Calculated here with PBE in VASP: Fermi velocity and volume per atom of 8 crystals of three elements, one row per crystal. Mean atomic mass comes from the chemical formula, not from the calculations.

| crystal | mean Fermi velocity (×10⁵ m/s) | volume per atom (Å³) | mean atomic mass (u) |
|---|---|---|---|
| In2SbP (C222) | 8.54 | 24.782 | 95.6 |
| TaNbW (P3m1) | 4.97 | 17.957 | 152.6 |
| Cu2AgSn (P4/mmm) | 10.87 | 16.274 | 88.4 |
| Hf2AsC (R-3m) | 5.98 | 15.956 | 111.0 |
| Li2GaPt (F-43m) | 8.50 | 13.948 | 69.7 |
| CoCuPt (I4mm) | 3.26 | 13.040 | 105.9 |
| Co2NiRu (P4/mmm) | 2.48 | 11.675 | 69.4 |
| CoAgO2 (P4/mmm) | 2.50 | 11.472 | 49.7 |

Sorting by volume per atom roughly sorts by Fermi velocity as well, with a larger volume per atom usually meaning a higher Fermi velocity. An exception is TaNbW against Li2GaPt. Its volume per atom is larger (17.957 Å³ against 13.948 Å³), yet its Fermi velocity is lower (4.97 ×10⁵ m/s against 8.50 ×10⁵ m/s). Averaged over the 3 crystals that contain cobalt, the Fermi velocity is 2.75 ×10⁵ m/s. The remaining crystals average 7.77 ×10⁵ m/s. Looking down the Fermi velocity column, the values run from 2.48 ×10⁵ m/s for Co2NiRu to 10.87 ×10⁵ m/s for Cu2AgSn.